### Calculated band gaps of crystals that contain oxygen

Below, the band gaps are listed for 11 crystals that contain oxygen. These values were obtained from calculations with vdW-DF-C09 in SIESTA. The calculations were done on structures that had previously been relaxed with PBE. No calculation was needed for the mean atomic mass, since it follows from the formula.

```
crystal     structure  mean atomic mass (u)  band gap (eV)
LaTaO4         Cmc2_1                  64.0          3.261
ZrTi2PbO6         R32                  49.0          0.000
LaFeO3            R3m                  48.6          0.551
Cu2O            Pn-3m                  47.7          0.441
KLaZr2O6        Fm-3m                  45.6          2.481
La2YTi3O9       P-3m1                  43.6          0.000
NbRuO4           Cmmm                  43.0          0.000
BaSrTi2O6        Imm2                  41.7          2.130
Nb3VO8           Cmmm                  38.1          0.000
Sr2CaTi2O7       I4mm                  35.3          1.813
ZrTi3O8            Cm                  30.2          2.277
```

When the crystals are compared by band gap and by mean atomic mass, no clear connection between the two is found. Some of the crystals here exist only on paper, and calculations of this kind cannot show whether all of them can be made.